The table lists density and mean nearest-neighbour distance for 10 crystals with the cubic perovskite structure, calculated with SevenNet-0 in SevenNet. The column for mean atomic mass is derived from the composition alone.

\begin{tabular}{lrrr}
\hline
crystal & density (g/cm³) & mean nearest-neighbour distance (Å) & mean atomic mass (u) \\
\hline
KSnI3 & 3.7 & 3.3685 & 107.70 \\
BaLiH3 & 3.8 & 2.1703 & 29.46 \\
CaTiO3 & 3.8 & 2.1055 & 27.19 \\
CaSiO3 & 4.1 & 1.9518 & 23.23 \\
CsSnF3 & 4.6 & 2.5990 & 61.72 \\
RbNiF3 & 4.7 & 2.2404 & 40.23 \\
BaAgF3 & 5.3 & 2.4703 & 60.44 \\
GeSnO3 & 6.0 & 2.1960 & 47.87 \\
RbSbO3 & 6.2 & 2.2142 & 51.05 \\
CaHfO3 & 6.4 & 2.2220 & 53.31 \\
\hline
\end{tabular}

The largest mean nearest-neighbour distance in the table belongs to KSnI3 (3.3685 Å), the smallest to CaSiO3 (1.9518 Å). Crystals with a higher mean atomic mass mostly have a larger mean nearest-neighbour distance as well. RbSbO3 and RbNiF3 deviate from this tendency. RbSbO3 has the higher mean atomic mass of the two (51.05 u against 40.23 u), yet its mean nearest-neighbour distance is smaller than that of RbNiF3 (2.2142 Å against 2.2404 Å).